Band gaps, crystals of space group C2/m that contain oxygen

This table gives 9 crystals of space group C2/m that contain oxygen with their band gaps, calculated in FLEUR with PBE. All structures had been relaxed with PBEsol before these calculations. Mean atomic mass is taken from the formula alone.

| crystal | band gap (eV) | mean atomic mass (u) |
|---|---|---|
| Si3GeO8 | 3.9 | 23.7 |
| HfSi3O8 | 3.5 | 32.6 |
| Gd2O3 | 2.9 | 72.5 |
| K2BaSnO4 | 1.8 | 49.8 |
| MgZn6O7 | 1.3 | 37.8 |
| Pb2OF5 | 1.0 | 65.7 |
| LiCuO2 | 0.4 | 25.6 |
| MnCuO2 | 0.0 | 37.6 |
| MgCd6O7 | 0.0 | 57.9 |

No clear relation between mean atomic mass and band gap shows in this table.